**Net spin moment per atom, density of states near the Fermi level and formation energy of selected crystals of four elements**

Calculation setup: r2SCAN, code VASP 6.6.1. The table gives net spin moment per atom, density of states near the Fermi level and formation energy for 9 crystals of four elements. The mean atomic mass is not a calculated result. It follows directly from the formula.

```json
[
  {"crystal": "MnFe2NiPt2 (P4/mmm)", "mean atomic mass (u)": 102.6, "net moment per atom (μB)": 2.0, "DOS within 0.2 eV of the Fermi level (states/eV per atom)": 0.749, "formation energy (eV/atom)": -0.316},
  {"crystal": "CaMnPF (P4/nmm)", "mean atomic mass (u)": 36.2, "net moment per atom (μB)": 0.9, "DOS within 0.2 eV of the Fermi level (states/eV per atom)": 0.438, "formation energy (eV/atom)": -2.102},
  {"crystal": "AlCoCuRu (P4mm)", "mean atomic mass (u)": 62.6, "net moment per atom (μB)": 0.5, "DOS within 0.2 eV of the Fermi level (states/eV per atom)": 0.737, "formation energy (eV/atom)": -0.095},
  {"crystal": "AlCoCuIr (P3m1)", "mean atomic mass (u)": 85.4, "net moment per atom (μB)": 0.4, "DOS within 0.2 eV of the Fermi level (states/eV per atom)": 0.741, "formation energy (eV/atom)": -0.072},
  {"crystal": "BaSrRu2O6 (P4/mmm)", "mean atomic mass (u)": 52.3, "net moment per atom (μB)": 0.4, "DOS within 0.2 eV of the Fermi level (states/eV per atom)": 0.248, "formation energy (eV/atom)": -2.064},
  {"crystal": "La2TiCoO6 (Fm-3m)", "mean atomic mass (u)": 48.1, "net moment per atom (μB)": 0.3, "DOS within 0.2 eV of the Fermi level (states/eV per atom)": 0.471, "formation energy (eV/atom)": -3.144},
  {"crystal": "La2TiVO6 (Fm-3m)", "mean atomic mass (u)": 47.3, "net moment per atom (μB)": 0.3, "DOS within 0.2 eV of the Fermi level (states/eV per atom)": 0.225, "formation energy (eV/atom)": -3.433},
  {"crystal": "ZrRuPb2O6 (P4/mmm)", "mean atomic mass (u)": 70.3, "net moment per atom (μB)": 0.2, "DOS within 0.2 eV of the Fermi level (states/eV per atom)": 0.233, "formation energy (eV/atom)": -1.915},
  {"crystal": "In2CuGeO6 (P-6m2)", "mean atomic mass (u)": 46.2, "net moment per atom (μB)": 0.1, "DOS within 0.2 eV of the Fermi level (states/eV per atom)": 0.080, "formation energy (eV/atom)": -1.477}
]
```

In most cases, the crystal with the larger net spin moment per atom also has the higher density of states near the Fermi level. CaMnPF and AlCoCuIr do not fit the tendency. The net spin moment per atom of CaMnPF is larger (0.9 μB against 0.4 μB), while its density of states near the Fermi level is lower (0.438 states/eV per atom against 0.741 states/eV per atom). Of all entries, MnFe2NiPt2 has the largest net spin moment per atom, at 2.0 μB. In2CuGeO6 has the smallest, at 0.1 μB. The 5 crystals that contain oxygen have a mean net spin moment per atom of 0.3 μB, the rest a mean of 0.9 μB.

Caveat: the calculations say nothing about synthesis. Some of these crystals exist only on paper.